# Crystals that contain oxygen: density and density of states near the Fermi level

Here are 12 crystals that contain oxygen with their density and density of states near the Fermi level. The values come from vdW-DF3-opt2 calculations run in Quantum ESPRESSO 7.5. The mean atomic mass column isn't a calculated result. It follows directly from the formula.

```json
[
  {"crystal": "Bi2Sb2O3", "structure": "R-3m", "density (g/cm³)": 8.2, "DOS within 0.2 eV of the Fermi level (states/eV per atom)": 0.2, "mean atomic mass (u)": 101.35},
  {"crystal": "CdO", "structure": "rock salt", "density (g/cm³)": 8.0, "DOS within 0.2 eV of the Fermi level (states/eV per atom)": 0.3, "mean atomic mass (u)": 64.20},
  {"crystal": "Ti2Pb2O5", "structure": "P4/mmm", "density (g/cm³)": 7.9, "DOS within 0.2 eV of the Fermi level (states/eV per atom)": 0.3, "mean atomic mass (u)": 65.57},
  {"crystal": "Sr2WO4", "structure": "I4/mmm", "density (g/cm³)": 7.1, "DOS within 0.2 eV of the Fermi level (states/eV per atom)": 0.3, "mean atomic mass (u)": 60.44},
  {"crystal": "NbO2", "structure": "fluorite", "density (g/cm³)": 6.7, "DOS within 0.2 eV of the Fermi level (states/eV per atom)": 1.2, "mean atomic mass (u)": 41.63},
  {"crystal": "CdSn3O4", "structure": "Amm2", "density (g/cm³)": 6.4, "DOS within 0.2 eV of the Fermi level (states/eV per atom)": 0.0, "mean atomic mass (u)": 66.57},
  {"crystal": "NbO2", "structure": "I4_1/amd", "density (g/cm³)": 5.9, "DOS within 0.2 eV of the Fermi level (states/eV per atom)": 0.2, "mean atomic mass (u)": 41.63},
  {"crystal": "Sc3InO", "structure": "Pm-3m", "density (g/cm³)": 5.2, "DOS within 0.2 eV of the Fermi level (states/eV per atom)": 0.6, "mean atomic mass (u)": 53.14},
  {"crystal": "Sr2Ti2O5", "structure": "P4/mmm", "density (g/cm³)": 5.0, "DOS within 0.2 eV of the Fermi level (states/eV per atom)": 0.4, "mean atomic mass (u)": 39.00},
  {"crystal": "Y3MgO", "structure": "Pm-3m", "density (g/cm³)": 4.6, "DOS within 0.2 eV of the Fermi level (states/eV per atom)": 0.7, "mean atomic mass (u)": 61.40},
  {"crystal": "Ca2Ti2O5", "structure": "P4/mmm", "density (g/cm³)": 3.9, "DOS within 0.2 eV of the Fermi level (states/eV per atom)": 0.4, "mean atomic mass (u)": 28.43},
  {"crystal": "Sc3AlO", "structure": "Pm-3m", "density (g/cm³)": 3.6, "DOS within 0.2 eV of the Fermi level (states/eV per atom)": 0.7, "mean atomic mass (u)": 35.57}
]
```

Of all the crystals here, Sc3AlO has the lowest density, 3.6 g/cm³, and Bi2Sb2O3 the highest, 8.2 g/cm³. Mean atomic mass and density tend to move together here. The crystals with a higher mean atomic mass mostly show a higher density.

Y3MgO and NbO2 (fluorite) go against this. Y3MgO has the higher mean atomic mass of the two (61.40 u against 41.63 u), yet its density is lower: 4.6 g/cm³ against 6.7 g/cm³. Y3MgO comes out less dense than NbO2 (fluorite) despite its heavier atoms. This follows from the volume per atom: 22.107 Å³ for Y3MgO, 10.266 Å³ for NbO2 (fluorite). With density equal to mass over volume per atom, the extra room wins. Sr2WO4 and Y3MgO are close in mean atomic mass, 60.44 u against 61.40 u. In density they sit well apart, 7.1 g/cm³ against 4.6 g/cm³.